# Mean nearest-neighbour distance and density for crystals of space group R3

This table collects calculated mean nearest-neighbour distance and density for 9 crystals of space group R3, obtained with PET-OMat-S+D3(BJ) as implemented in UPET 0.3.1. The mean atomic mass is not a result of the calculations but follows directly from the formula.

\begin{tabular}{lrrr}
\hline
crystal & mean nearest-neighbour distance (Å) & mean atomic mass (u) & density (g/cm³) \\
\hline
YSbI6 & 3.02 & 121.51 & 4.911 \\
AlGa4InSb6 & 2.67 & 95.94 & 5.334 \\
AlGa4InAs6 & 2.47 & 72.52 & 5.064 \\
AlGa4InP6 & 2.37 & 50.54 & 3.991 \\
YGaIn2O6 & 2.07 & 48.43 & 6.445 \\
AlGa4InN6 & 1.94 & 42.06 & 5.851 \\
Li7SbO6 & 1.90 & 19.02 & 3.479 \\
Li2TaVO6 & 1.87 & 34.18 & 5.693 \\
Hf3Si3N8 & 1.80 & 52.27 & 7.507 \\
\hline
\end{tabular}

There is a tendency for the mean nearest-neighbour distance to be larger where the mean atomic mass is higher. This does not hold for Hf3Si3N8 and AlGa4InN6. The mean atomic mass of Hf3Si3N8 is higher (52.27 u against 42.06 u), while its mean nearest-neighbour distance is smaller (1.80 Å against 1.94 Å). For mean nearest-neighbour distance, the extremes are YSbI6 with 3.02 Å and Hf3Si3N8 with 1.80 Å.